Calculated mean nearest-neighbour distance and density of crystals of space group C2/m

The table below lists the mean nearest-neighbour distance and density of 16 crystals of space group C2/m, calculated with PBE in VASP. The mean atomic mass requires no calculation of the kind reported here, since it is fixed by the chemical formula.

```
crystal     mean atomic mass (u)  mean nearest-neighbour distance (Å)  density (g/cm³)
MnCdS2                        58                                2.638              5.0
Bi4TeSeO4                    111                                2.549              9.2
Fe4Co2NiPt                    74                                2.534             10.2
Co4CuRu                       67                                2.500              9.6
Ta2S5                         75                                2.309              4.0
Hf2TaNbC4                     85                                2.262             11.9
ZrHf6N7                       90                                2.257             12.7
LiCu3Ru2S6                    49                                2.223              4.3
Sc4AlN5                       28                                2.190              4.2
SrRuO3                        47                                2.150              6.0
CrW3Mo2N6                     73                                2.141             12.2
Sc3Al2N5                      26                                2.113              4.1
AlBAs2                        47                                2.107              4.2
Mg8ZnCdO10                    27                                2.103              4.4
Na2VNiO4                      27                                2.068              4.3
MgZrO3                        33                                1.979              4.1
```

With a mean nearest-neighbour distance of 2.638 Å, MnCdS2 stands at the top of the set. MgZrO3 stands at the bottom, with 1.979 Å. On the whole, a larger mean nearest-neighbour distance is accompanied by a higher mean atomic mass. An exception is MnCdS2. Its mean nearest-neighbour distance (2.638 Å) is larger than that of ZrHf6N7 (2.257 Å), yet its mean atomic mass, 58 u, is lower than the 90 u of ZrHf6N7. The tendency is also not borne out by Sc3Al2N5 and MgZrO3. In this case the crystal with the larger mean nearest-neighbour distance, Sc3Al2N5 at 2.113 Å versus 1.979 Å, has the lower mean atomic mass, 26 u against 33 u. Although Bi4TeSeO4 and Fe4Co2NiPt are close in mean nearest-neighbour distance, at 2.549 Å and 2.534 Å, their mean atomic mass differs markedly, being 111 u and 74 u respectively. Since PBE usually gives slightly larger volumes than measured, the resulting densities are expected to be slightly too low.